# Calculated work function and surface energy, films that contain ruthenium

We calculate work function and surface energy for 9 films that contain ruthenium with PBEsol, running Quantum ESPRESSO, and list the results below.

| crystal | crystal structure | film | work function (eV) | surface energy (J/m²) |
|---|---|---|---|---|
| Y3Ru(010) | Pnma | 9.1 Å | 2.7 | 1.10 |
| NiRuGe2(010) | Pmc2_1 | 6.2 Å | 4.4 | 2.73 |
| TiAlNiRu(110) | P4mm | 10.7 Å | 4.6 | 2.09 |
| RuRe3(100) | Imm2 | 6.8 Å | 4.6 | 3.77 |
| AlRu3(010) | Immm | 8.6 Å | 4.9 | 2.16 |
| Al2CoRu(110) | P4/mmm | 10.3 Å | 4.9 | 2.49 |
| NbRuO4(010) | Cmmm | 9.9 Å | 5.0 | 0.83 |
| RuSi(110) | CsCl type | 8.2 Å | 5.0 | 1.95 |
| PtRu(11-20) | WC type | 6.8 Å | 5.1 | 2.75 |

In this table the work function and the surface energy show no clear relation.